The table below lists the density and mean nearest-neighbour distance of 12 crystals that contain iridium, calculated with SevenNet-l3i5 in SevenNet 0.13.0. The mean atomic mass column is derived from the formula of each crystal, not calculated.

| crystal | structure | density (g/cm³) | mean atomic mass (u) | mean nearest-neighbour distance (Å) |
|---|---|---|---|---|
| MnIr | P4/mmm | 15.81 | 123.6 | 2.63 |
| IrMo | P-3m1 | 15.52 | 144.1 | 2.72 |
| IrRu2 | Immm | 15.45 | 131.5 | 2.70 |
| CuIr | C2/m | 14.97 | 127.9 | 2.48 |
| Co3Ir | Cmmm | 13.14 | 92.3 | 2.53 |
| Al2Co3Ir3 | P-6m2 | 12.87 | 100.9 | 2.58 |
| Fe6Ni3Ir2Ru | Cmmm | 11.18 | 83.1 | 2.48 |
| NiPtIr2Si4 | Pm | 10.93 | 93.8 | 2.38 |
| IrO2 | I4_1/amd | 9.86 | 74.7 | 2.01 |
| Ga4NiCu4Ir | P4mm | 9.78 | 78.4 | 2.53 |
| Nd2Ir2O7 | Fd-3m | 9.08 | 71.4 | 2.10 |
| Al3Ir | P6_3/mmc | 7.27 | 68.3 | 2.52 |

At one end of the mean nearest-neighbour distance range stands IrMo with 2.72 Å. At the other end stands IrO2 with 2.01 Å. Crystals with a larger mean nearest-neighbour distance tend to have a higher density as well. Compare Ga4NiCu4Ir and CuIr: the mean nearest-neighbour distance is 2.53 Å for Ga4NiCu4Ir and 2.48 Å for CuIr, so Ga4NiCu4Ir has the larger mean nearest-neighbour distance. Its density, however, is lower: 9.78 g/cm³ against 14.97 g/cm³. Co3Ir and Al3Ir have nearly the same mean nearest-neighbour distance, 2.53 Å and 2.52 Å, but clearly different densities: 13.14 g/cm³ and 7.27 g/cm³.